For 15 crystals that contain aluminium, the table gives effective electron mass and volume per atom. The values come from r2SCAN calculations that I run in VASP.

```
crystal        structure  electron mass (mₑ)  volume per atom (Å³)
Sc2AlInSi4O14         C2               0.932                11.142
CaZrAl2O6         P4/mmm               0.638                 9.724
Y3AlO6            Cmc2_1               0.610                13.050
Rb2KAlF6           Fm-3m               0.501                16.181
ScAl2InO6          P-3m1               0.463                10.639
AlGaTeS2            Imm2               0.397                25.826
Al4AsP3             Amm2               0.306                21.052
Al2Cu2TeSeS2          P1               0.227                21.207
NaMgAlSe3           C2/c               0.213                24.401
AlCdSbSe             R3m               0.120                29.054
Al3Ga2Sb4P           R3m               0.104                27.331
AlInSbP             P3m1               0.102                27.495
Al2In3Sb2P3           Cm               0.097                26.874
AlGaIn2As4            Cm               0.051                25.482
AlGaIn2Sb2As2       Pmm2               0.033                28.705
```

Crystals with a larger volume per atom mostly have a smaller effective electron mass, though not without exception. AlCdSbSe and AlGaIn2As4 go against this: AlCdSbSe has the larger volume per atom (29.054 Å³ against 25.482 Å³), yet its effective electron mass is larger, 0.120 mₑ against 0.051 mₑ. The crystals that contain oxygen (4 of them) have a mean volume per atom of 11.139 Å³, the others one of 24.873 Å³.